Band gap and shear modulus in a set of crystals that contain tellurium

For 11 crystals that contain tellurium, the band gap and shear modulus were calculated with PBEsol using VASP. The results are collected in the following table. The column for mean atomic mass requires no calculation, since it is determined by the chemical formula. With PBEsol, calculated band gaps tend to be smaller than the measured values.

| crystal | structure | mean atomic mass (u) | band gap (eV) | shear modulus (GPa) |
|---|---|---|---|---|
| Hg3Te2S | I-4m2 | 148.2 | 0.00 | 13 |
| Cs2HgTe2 | Pbam | 144.3 | 1.76 | 5 |
| CdPb2Te2S | P-3m1 | 135.7 | 0.20 | 21 |
| LaTe | CsCl type | 133.3 | 0.00 | 35 |
| NbTe4 | P4/mcc | 120.7 | 0.00 | 21 |
| GaInCdTe4 | P222 | 115.3 | 0.59 | 15 |
| Zn3HgTe4 | P3m1 | 113.4 | 0.38 | 20 |
| GeTe | NiAs type | 100.1 | 0.00 | 30 |
| Rb2Te | antifluorite | 99.5 | 1.90 | 6 |
| SrAl2Te4 | I422 | 93.1 | 1.29 | 17 |
| Ge4TeSe3 | Cmmm | 81.9 | 0.00 | 47 |

Ordering the crystals by band gap shows that the shear modulus mostly runs the other way. Those with a larger band gap usually have a lower shear modulus. The trend does not hold for all pairs. The band gap of CdPb2Te2S is larger than that of Hg3Te2S (0.20 eV against 0.00 eV), but its shear modulus is higher (21 GPa against 13 GPa). The shear modulus ranges from 5 GPa for Cs2HgTe2 to 47 GPa for Ge4TeSe3. For the rest of the table the mean shear modulus is 24 GPa, whereas for the 3 crystals that contain mercury it is 13 GPa.